### Computed minimum direct gap, electron affinity and surface energy of films with (110) faces

This table collects calculated minimum direct gap, electron affinity and surface energy for 8 films with (110) faces. The method throughout is PBEsol, and the program is GPAW 26.7.0.

| crystal | crystal structure | film | minimum direct gap (eV) | electron affinity (eV) | surface energy (J/m²) |
|---|---|---|---|---|---|
| TiS2(110) | I-42d | 9.5 Å | 1.20 | 5.3 | 0.004 |
| Cs2Te(110) | Pnma | 9.7 Å | 1.65 | 1.4 | 0.166 |
| CsCl(110) | CsCl type | 23.0 Å | 4.53 | 0.9 | 0.166 |
| RbCl(110) | CsCl type | 13.7 Å | 4.34 | 1.2 | 0.191 |
| Sb2AsS2(110) | C2/m | 14.7 Å | 0.40 | 4.9 | 0.574 |
| SnS2(110) | I-42d | 13.6 Å | 1.45 | 5.0 | 0.597 |
| SrO(110) | rock salt | 3.6 Å | 1.94 | 1.3 | 0.960 |
| Y2Si2O7(110) | C2/m | 10.7 Å | 4.28 | 2.1 | 1.037 |

Of the crystals listed, CsCl(110) has the largest minimum direct gap, at 4.53 eV, and Sb2AsS2(110) has the smallest minimum direct gap, at 0.40 eV. As a rule, crystals with a larger minimum direct gap have a smaller electron affinity, though the tendency is not strict. Compare TiS2(110) with Sb2AsS2(110): the minimum direct gap of TiS2(110) is larger (1.20 eV against 0.40 eV), while its electron affinity is larger (5.3 eV against 4.9 eV). This runs against the tendency. A mean minimum direct gap of 1.02 eV is found for the 3 crystals that contain sulfur, against 3.35 eV for all other crystals in the table.